Table of distance to the site's neighbours and change in volume per atom for iron-doped crystals that contain oxygen

This data set lists the distance to the site's neighbours and change in volume per atom of 11 iron-doped crystals that contain oxygen, all calculated with PBEsol in VASP.

| crystal | crystal structure | defect | mean distance to neighbours (Å) | change in volume (%) |
|---|---|---|---|---|
| BaSrTi2O6 | I4mm | Fe-doped, cell of 30 atoms | 1.9141 | -2.187 |
| Sr3Ti2O7 | I4/mmm | Fe-doped, cell of 24 atoms | 1.8930 | -2.308 |
| HfSn3O8 | Pmmm | Fe-doped, cell of 24 atoms | 1.9325 | -2.907 |
| Mg3CdO4 | P4/mmm | Fe-doped, −2% biaxial strain in the (001) plane, cell of 32 atoms | 2.2103 | 0.235 |
| VCr2O6 | P4_2/mnm | Fe-doped, cell of 36 atoms | 1.8972 | -1.037 |
| MgO | wurtzite | Fe-doped, cell of 36 atoms | 1.9966 | 0.233 |
| Sr2NiWO6 | I4/m | Fe-doped, cell of 40 atoms | 1.9550 | -1.268 |
| Cr2CoO4 | spinel | Fe-doped, cell of 28 atoms | 1.9583 | 0.430 |
| Mg2Zn3O5 | Cm | Fe-doped, cell of 30 atoms | 1.9631 | 0.354 |
| Al2O3 | R-3c | Fe-doped, cell of 40 atoms | 2.0093 | 1.159 |
| Ta2VO6 | P4_2/mnm | Fe-doped, cell of 36 atoms | 2.1000 | 0.161 |

The distance to the site's neighbours ranges from 1.8930 Å for Fe-doped Sr3Ti2O7 up to 2.2103 Å for Fe-doped Mg3CdO4. As a rule, though not without exceptions, the crystals whose change in volume per atom is larger are also those whose distance to the site's neighbours is larger. An example that runs the other way is Fe-doped Cr2CoO4, whose change in volume per atom of 0.430 % is larger than the 0.161 % of Fe-doped Ta2VO6, while its distance to the site's neighbours, 1.9583 Å, is smaller than the 2.1000 Å found for Fe-doped Ta2VO6. Averaged over the 3 crystals that contain magnesium, the distance to the site's neighbours is 2.0567 Å. For the remaining crystals the mean is 1.9574 Å.